The following table covers 9 point defects in crystals that contain magnesium. Their maximum atomic spin moment and maximum gap near the Fermi level are not measured values but results of WC calculations that I carried out with SIESTA. The geometry of each crystal comes from a prior relaxation with r2SCAN.

\begin{tabular}{lrrrr}
\hline
crystal & crystal structure & defect & max. spin moment of an atom (μB) & max. gap near the Fermi level (eV) \\
\hline
MgO2 & Pa-3 & Na-doped, cell of 48 atoms & 0.067 & 3.638 \\
MgCu2SiS4 & Pmn2\_1 & Sb-doped, cell of 32 atoms & 0.183 & 1.241 \\
MgCdSiSnO6 & R3 & Cd-on-Sn antisite, cell of 70 atoms & 0.243 & 2.038 \\
K2MgZnF6 & Fm-3m & 14.3\% Tl & 0.373 & 3.121 \\
MgInBr3 & Pnma & 4.17\% Te & 0.431 & 1.153 \\
MgIn2O4 & spinel & Mg vacancy, cell of 27 atoms & 0.467 & 1.749 \\
Mg2ZnSe2S & I-4m2 & 11.1\% As & 0.505 & 1.103 \\
Mg2CdSe3 & Cc & As-doped, cell of 36 atoms & 0.528 & 1.278 \\
MgTe & wurtzite & Mo-doped, cell of 48 atoms & 3.236 & 0.890 \\
\hline
\end{tabular}

As a tendency, the maximum gap near the Fermi level and the maximum atomic spin moment run in opposite directions: the crystals whose maximum gap near the Fermi level is larger mostly have a maximum atomic spin moment that is smaller. K2MgZnF6 with 14.3% Tl does not fit this tendency: its maximum gap near the Fermi level is larger than that of Sb-doped MgCu2SiS4 (3.121 eV against 1.241 eV), yet its maximum atomic spin moment is larger (0.373 μB against 0.183 μB).